**Crystals with the zinc-blende structure, computed lattice parameter a, elastic constant C11 and elastic constant C12**

Below are lattice parameter a, elastic constant C11 and elastic constant C12 of 7 crystals with the zinc-blende structure. The values come from CHGNet 0.3.0+D3(BJ) calculations run in the chgnet package.

\begin{tabular}{lrrr}
\hline
crystal & a (Å) & C11 (GPa) & C12 (GPa) \\
\hline
GaSb & 6.0955 & 44 & 45 \\
AlSb & 6.1296 & 55 & 54 \\
InAs & 6.1006 & 44 & 44 \\
AlAs & 5.6482 & 44 & 44 \\
CdTe & 6.5211 & 33 & 31 \\
GaAs & 5.6364 & 98 & 96 \\
InSb & 6.5582 & 51 & 52 \\
\hline
\end{tabular}

At the top of the elastic constant C11 range is GaAs with 98 GPa. At the bottom is CdTe with 33 GPa. Elastic constant C11 and elastic constant C12 tend to rise together: where elastic constant C11 is higher, elastic constant C12 is usually higher. Down the group, elastic constant C11 does not change in one direction: AlAs 44 GPa, GaAs 98 GPa, InAs 44 GPa.